### A table of computed maximum shift of a host atom, outward shift of the neighbours and defect formation energy for phosphorus vacancies

We report the maximum shift of a host atom, outward shift of the neighbours and defect formation energy of 9 phosphorus vacancies. All values were computed with PBEsol in VASP.

| crystal | crystal structure | defect | max. shift of a host atom (Å) | mean outward shift of neighbours (Å) | defect formation energy (eV) |
|---|---|---|---|---|---|
| AlB2PN2 | Imm2 | P vacancy, cell of 29 atoms | 0.5 | −0.302 | −0.93 |
| GaIn3AsP3 | R3m | P vacancy (next to 4 In), cell of 31 atoms | 0.4 | −0.187 | 2.23 |
| Al6SbAs2P3 | C2 | P vacancy (site 2 of 2), cell of 35 atoms | 0.5 | −0.176 | 3.69 |
| GaIn2SbP2 | P3m1 | P vacancy (site 4 of 4), cell of 35 atoms | 0.8 | −0.070 | 2.28 |
| BaPd2AsP | P4/mmm | P vacancy, cell of 29 atoms | 0.2 | −0.043 | 1.68 |
| ZnGeP2 | I-42d | P vacancy, cell of 31 atoms | 0.4 | 0.028 | 2.10 |
| CaLiP | P-62m | P vacancy (next to 3 Ca and 6 Li), cell of 26 atoms | 0.1 | 0.050 | 4.16 |
| LuNiP | half-Heusler | P vacancy, cell of 23 atoms | 0.1 | 0.127 | 4.67 |
| GaB4P5 | Cm | P vacancy (site 1 of 5), cell of 29 atoms | 0.3 | 0.257 | 5.21 |

The defect formation energy reaches its maximum of 5.21 eV for the P vacancy in GaB4P5. Its minimum, −0.93 eV, belongs to the P vacancy in AlB2PN2. We observe a positive trend between the outward shift of the neighbours and the defect formation energy. Exceptions may occur. The P vacancy in ZnGeP2 and the P vacancy in Al6SbAs2P3 run against this trend. The P vacancy in ZnGeP2 has the larger outward shift of the neighbours (0.028 Å against −0.176 Å). Yet its defect formation energy is lower (2.10 eV against 3.69 eV).

The pure elements serve as the source and sink of atoms for each defect energy. All defects are neutral.